## Calculated band gaps of crystals that contain tin

The table below lists the band gaps of 10 crystals that contain tin, as I calculated them with LDA in GPAW. The structures used here were relaxed beforehand with r2SCAN. The column with the mean atomic mass is taken from the formula, not from the calculations.

```
crystal      structure  mean atomic mass (u)  band gap (eV)
Sr2HfSnO6         I4/m                  56.8           4.06
Sr2TiSnO6         I4/m                  43.8           3.03
SrAlSnH           P3m1                  58.6           0.61
Cd4SiSnO8         P2/m                  51.7           0.58
MgSnTeSe          Ima2                  87.4           0.32
Si5Ge3SnC3        P3m1                  42.8           0.00
Si4Ge3Sn2C3         Cm                  50.3           0.00
CuAgAuSn          P3m1                 121.8           0.00
NbVSn2O8          Immm                  42.4           0.00
MgCu4Sn          F-43m                  66.2           0.00
```

A mean band gap of 2.57 eV is found for the 3 crystals that contain strontium, against 0.13 eV for the remaining ones. In these data the mean atomic mass shows no clear dependence on the band gap. Calculations of this kind do not show whether all of these crystals can be made, and some of them exist only on paper.